For this report, the longitudinal speed of sound, formation energy, volume per atom and minimum optical phonon frequency of 14 crystals that contain nickel were calculated with SevenNet-0 using SevenNet, and the results are collected in the following table.

| crystal | structure | longitudinal speed of sound (km/s) | formation energy (eV/atom) | volume per atom (Å³) | min. optical phonon at Γ (cm⁻¹) |
|---|---|---|---|---|---|
| NiPtIr2Ge4 | Pm | 3.781 | −0.404 | 15.7 | 45.0 |
| Fe3Ni2 | C2/m | 4.902 | −0.007 | 11.3 | 83.1 |
| In2Ni3Ag | I4mm | 3.950 | 0.018 | 16.3 | 57.5 |
| CeNiAs | P6_3/mmc | 4.222 | −1.057 | 19.4 | 16.0 |
| MnFe2CoNi4 | Pmmm | 4.918 | 0.007 | 11.3 | 105.6 |
| MnCoNiPt | Pmm2 | 4.308 | −0.074 | 12.2 | 94.3 |
| ZnAl3FeNi3 | P4mm | 6.055 | −0.503 | 12.0 | 89.6 |
| CoNi2Pt | Pmmm | 5.142 | −0.018 | 12.1 | 87.1 |
| Fe5Ni3 | Cmmm | 5.392 | −0.033 | 11.4 | 62.5 |
| Fe2Ni9Pt | P-3m1 | 5.325 | −0.017 | 11.3 | 82.9 |
| Ni2SiGe | Pmn2_1 | 5.206 | −0.402 | 12.9 | 91.5 |
| MnZnNiRh | Pmmm | 4.438 | −0.236 | 13.2 | 72.1 |
| Ni2BiSb | P-6m2 | 3.745 | −0.150 | 18.6 | 81.5 |
| NiGeAs | half-Heusler | 4.412 | −0.211 | 16.4 | 100.2 |

In most cases, the crystals with a higher longitudinal speed of sound are the ones whose volume per atom is smaller, so the two properties tend to change in opposite directions. Not all crystals fit this pattern, as the case of ZnAl3FeNi3 and Fe3Ni2 shows: the longitudinal speed of sound of ZnAl3FeNi3 is higher (6.055 km/s against 4.902 km/s), while its volume per atom is larger (12.0 Å³ against 11.3 Å³). Taking only the 5 crystals that contain iron, the mean longitudinal speed of sound is 5.318 km/s, while for the remaining crystals it is 4.356 km/s.